The table below lists the minimum direct gaps of 9 crystals that contain zirconium, calculated with SCAN in GPAW. The crystal structures were relaxed with LDA before these calculations. The mean atomic mass is not a result of the calculations but follows directly from the formula.

```
crystal           structure  minimum direct gap (eV)  mean atomic mass (u)
BaZr2PbO6              Pmm2                    4.138                    62
BaZrO3     cubic perovskite                    4.040                    55
ZrTiO4                P-4m2                    3.010                    34
PbZrO3     cubic perovskite                    2.747                    69
ZrSnO3     cubic perovskite                    2.078                    52
ZrGeO3     cubic perovskite                    2.070                    42
ZrGeO4                 Cmmm                    2.007                    38
Zr2SnPbO6              Pmm2                    1.912                    60
ZrTiSe4               P-4m2                    0.387                    76
```

No clear connection between mean atomic mass and minimum direct gap appears in these data. The minimum direct gap ranges from 0.387 eV for ZrTiSe4 to 4.138 eV for BaZr2PbO6.